Films with (0001) faces: mean nearest-neighbour distance and surface energy

This table collects mean nearest-neighbour distance and surface energy for 6 films with (0001) faces, each calculated with PBE in ABINIT.

| crystal | crystal structure | film | mean nearest-neighbour distance (Å) | surface energy (J/m²) |
|---|---|---|---|---|
| K3P(0001) | P6_3/mmc | 5.1 Å | 3.42 | 0.21 |
| Ag(0001) | P6_3/mmc | 11.9 Å | 2.92 | 0.71 |
| Al(0001) | hcp | 7.0 Å | 2.85 | 0.73 |
| Ti(0001) | hcp | 11.6 Å | 2.78 | 1.94 |
| LiAg2(0001) | P-3m1 | 13.7 Å | 2.75 | 0.57 |
| Ru(0001) | hcp | 10.7 Å | 2.61 | 2.61 |

Ru(0001) and K3P(0001) mark the two ends of the range in surface energy, with 2.61 J/m² and 0.21 J/m². Crystals with a higher surface energy mostly have a smaller mean nearest-neighbour distance. Al(0001) and LiAg2(0001) go against this: Al(0001) has the higher surface energy of the two (0.73 J/m² against 0.57 J/m²), yet its mean nearest-neighbour distance is larger, 2.85 Å against 2.75 Å.